Calculated values of ionisation energy and electron affinity for sheets that contain hafnium

This table holds calculated values, not measured ones: the ionisation energy and electron affinity of 11 sheets that contain hafnium, obtained with LDA in GPAW. All structures come from an earlier relaxation with PBE.

| crystal | ionisation energy (eV) | electron affinity (eV) |
|---|---|---|
| ZrHf2TeSe2S3 | 5.41 | 5.274 |
| ZrHfTiS6 | 6.40 | 5.793 |
| Hf4Se5S3 | 5.89 | 5.362 |
| ZrHf2TeSe4S | 5.32 | 5.232 |
| HfSnS4 | 6.75 | 6.611 |
| ZrHf2TeS5 | 5.41 | 5.332 |
| ZrHf2TeSe3S2 | 5.41 | 5.287 |
| Hf3Se2S4 | 6.14 | 5.339 |
| ZrHfSnSe6 | 6.04 | 5.998 |
| ZrHfTiSe6 | 5.62 | 5.524 |
| ZrHf2TeSe5 | 5.34 | 5.250 |

On the whole, the ionisation energy is higher where the electron affinity is larger, though not in every case. The tendency does not hold for ZrHfTiSe6 and Hf3Se2S4. The electron affinity of ZrHfTiSe6 is 5.524 eV and that of Hf3Se2S4 is 5.339 eV, but the ionisation energy of ZrHfTiSe6, 5.62 eV, is lower than the 6.14 eV of Hf3Se2S4. If I take the 8 crystals that contain selenium, their electron affinities average 5.408 eV. For the rest of the table the average is 5.912 eV. The largest electron affinity in the table belongs to HfSnS4, at 6.611 eV, and the smallest to ZrHf2TeSe4S, at 5.232 eV.